## Mean nearest-neighbour distance, surface energy and work function for films with (001) faces

Below are the mean nearest-neighbour distance, surface energy and work function of 10 films with (001) faces. These were computed, not measured. We used PBE as run in SIESTA.

\begin{tabular}{lrrrrr}
\hline
crystal & crystal structure & film & mean nearest-neighbour distance (Å) & surface energy (J/m²) & work function (eV) \\
\hline
Zr2TiN3(001) & I4/mmm & 20.3 Å & 2.1860 & 1.19 & 2.0 \\
VNi2(001) & Immm & 7.5 Å & 2.4876 & 2.94 & 4.5 \\
CaSi(001) & Cmcm & 3.9 Å & 2.6960 & 0.90 & 2.4 \\
VPt2(001) & Immm & 12.6 Å & 2.6996 & 2.45 & 4.9 \\
Al2CuAg2(001) & C2/m & 9.3 Å & 2.7053 & 1.10 & 3.9 \\
In3Ru(001) & P4\_2/mnm & 10.8 Å & 2.7259 & 1.29 & 4.0 \\
TiAl2(001) & I4\_1/amd & 18.1 Å & 2.7414 & 1.67 & 4.0 \\
Li2Ag5(001) & C2/m & 8.6 Å & 2.7699 & 0.79 & 2.6 \\
Al(001) & fcc & 10.1 Å & 2.8602 & 1.03 & 4.1 \\
BaSi(001) & Cmcm & 6.2 Å & 2.8990 & 0.64 & 2.1 \\
\hline
\end{tabular}

- We saw a tendency in the table. Where the work function was larger, the surface energy was mostly higher too.
- An exception appeared with Li2Ag5(001). Its work function of 2.6 eV exceeded the 2.0 eV of Zr2TiN3(001). Its surface energy of 0.79 J/m² was nonetheless lower than that of Zr2TiN3(001), which was 1.19 J/m².
- VNi2(001) had the highest surface energy in the table, 2.94 J/m². BaSi(001) had the lowest, 0.64 J/m².